## The mean nearest-neighbour distance and density of crystals that contain titanium

Calculations with PET-OMAD-S, performed in UPET 0.3.1, provide the mean nearest-neighbour distance and density of 14 crystals that contain titanium, which are shown in the table. The mean atomic mass is derived from the composition given by the formula, not from any calculation.

```
crystal       structure  mean atomic mass (u)  mean nearest-neighbour distance (Å)  density (g/cm³)
ZrTi2VSi4          Pmm2                    44                               2.5597              4.9
TiMoH                Cm                    48                               1.8501              7.3
Ti4Be3Ru          Im-3m                    40                               2.5664              5.1
TiAl3C3        P6_3/mmc                    24                               2.0302              3.6
Ti4SeS7             R3m                    41                               2.4102              3.6
HfTi2TaNb2N6       Pmm2                    60                               2.1471              9.7
TiPdGe2          Pmn2_1                    75                               2.5680              8.0
Ti4CN3             Cmmm                    31                               2.1029              5.4
Ti3Ag          P6_3/mmc                    63                               2.8119              6.3
TiCoCu2            P4mm                    58                               2.4492              8.0
Zr2TiTaSi4         Pmmm                    65                               2.6193              6.7
BaSrTi2O6          I4mm                    42                               2.0755              5.6
Ba2HfTiO6         Fm-3m                    60                               2.1689              7.4
Ti2VCN2            I4mm                    31                               2.0515              5.6
```

If the table is divided into the 3 crystals that contain carbon and the others, the mean density of the two groups is 4.9 g/cm³ and 6.6 g/cm³ respectively. As a rule, though not without exceptions, the crystals whose density is higher are also those whose mean atomic mass is higher. The comparison of TiCoCu2 with Zr2TiTaSi4 runs against this pattern. Although TiCoCu2 has a higher density (8.0 g/cm³ versus 6.7 g/cm³), its mean atomic mass of 58 u is lower than that of Zr2TiTaSi4 (65 u). Although its atoms are heavier, Zr2TiTaSi4 is the less dense of the two because they take up more room, with a volume per atom of 16.155 Å³ compared with 12.107 Å³ for TiCoCu2.